**Table of mean nearest-neighbour distance, minimum direct gap and formation energy for crystals of three elements**

The table lists the mean nearest-neighbour distance, minimum direct gap and formation energy of 12 crystals of three elements, calculated with revTPSS in VASP 6.6.1. The mean atomic mass requires no calculation of the crystal. It follows from the formula alone.

| crystal | mean nearest-neighbour distance (Å) | minimum direct gap (eV) | mean atomic mass (u) | formation energy (eV/atom) |
|---|---|---|---|---|
| Si3Ge4Sn (P-43m) | 2.45 | 0.244 | 62 | 0.07 |
| In2AsP (R3m) | 2.59 | 0.147 | 84 | −0.16 |
| MgHg3Te4 (P-43m) | 2.83 | 0.153 | 142 | −0.29 |
| Pb3Te2S (P-3m1) | 3.12 | 0.675 | 151 | −0.44 |
| Cd2TeSe (P3m1) | 2.71 | 0.425 | 108 | −0.44 |
| Al5As4P (R3m) | 2.43 | 2.294 | 47 | −0.48 |
| NaMgSb (P4/nmm) | 3.00 | 1.234 | 56 | −0.55 |
| Pb4Se3S (P4/mmm) | 3.03 | 0.302 | 137 | −0.57 |
| Na3SbS4 (I-43m) | 2.58 | 2.142 | 40 | −0.84 |
| ScGaN2 (P3m1) | 2.00 | 2.002 | 36 | −0.99 |
| PbZrO3 (P4mm) | 2.15 | 2.617 | 69 | −2.50 |
| LuYO3 (P3m1) | 2.24 | 4.324 | 62 | −3.62 |

The minimum direct gap ranges from 0.147 eV for In2AsP to 4.324 eV for LuYO3. As a tendency, the minimum direct gap is smaller in those crystals whose formation energy is higher. Pb3Te2S and Pb4Se3S go against this tendency: Pb3Te2S has the higher formation energy of the two (−0.44 eV/atom against −0.57 eV/atom), yet its minimum direct gap, 0.675 eV, is larger than that of Pb4Se3S, 0.302 eV. A mean minimum direct gap of 0.418 eV is found for the 3 crystals that contain tellurium, compared with 1.701 eV for the rest.